Let's look at 15 films that contain zinc. We use SevenNet 0.13.0 with SevenNet-l3i5+D3(BJ) to calculate their mean nearest-neighbour distance and surface energy, and the table sums them up.

```
crystal          crystal structure    film  mean nearest-neighbour distance (Å)  surface energy (J/m²)
MgZn3O4(010)                    Cm   4.9 Å                                1.921                    1.3
Zn2SeS(010)                 Pmc2_1  20.2 Å                                2.355                    0.6
ZnSiN2(11-20)                  R3m   9.1 Å                                1.768                    1.5
Zn4Se3S(11-20)                 R3m   3.9 Å                                2.350                    0.5
NaZnP(100)                  P4/nmm   6.0 Å                                2.566                    0.7
ZnCd2Te3(11-20)               P3m1   9.2 Å                                2.705                    0.3
ZnCdTe2(11-20)                 R3m   6.6 Å                                2.661                    0.4
Mg4ZnO5(100)                  C2/m   8.6 Å                                1.982                    3.3
Zn2CdO3(010)                  Imm2  20.0 Å                                2.002                    1.1
ScZnInO4(11-20)                R3m   5.2 Å                                1.986                    1.3
ZrZnO3(11-20)                  R3c  10.6 Å                                1.988                    1.5
ZnCd3Te4(010)                   Cm  11.3 Å                                2.726                    0.3
Mg2ZnHgSe4(010)                 Cm  10.5 Å                                2.506                    0.5
ZnGeN2(11-20)                  R3m   4.8 Å                                1.839                    1.6
MgZnO2(11-20)                 P3m1   6.5 Å                                1.926                    1.4
```

The mean nearest-neighbour distance runs from 1.768 Å for ZnSiN2(11-20) up to 2.726 Å for ZnCd3Te4(010). The table shows a clear tendency. Crystals whose mean nearest-neighbour distance is larger mostly have a surface energy that is lower. Not every pair follows it. ZrZnO3(11-20) has a mean nearest-neighbour distance of 1.988 Å and MgZn3O4(010) one of 1.921 Å, but the surface energy of ZrZnO3(11-20) is 1.5 J/m², which is higher than the 1.3 J/m² of MgZn3O4(010). Compare Mg4ZnO5(100) and ScZnInO4(11-20). Their mean nearest-neighbour distance is nearly equal (1.982 Å and 1.986 Å), while their surface energy is clearly apart (3.3 J/m² and 1.3 J/m²).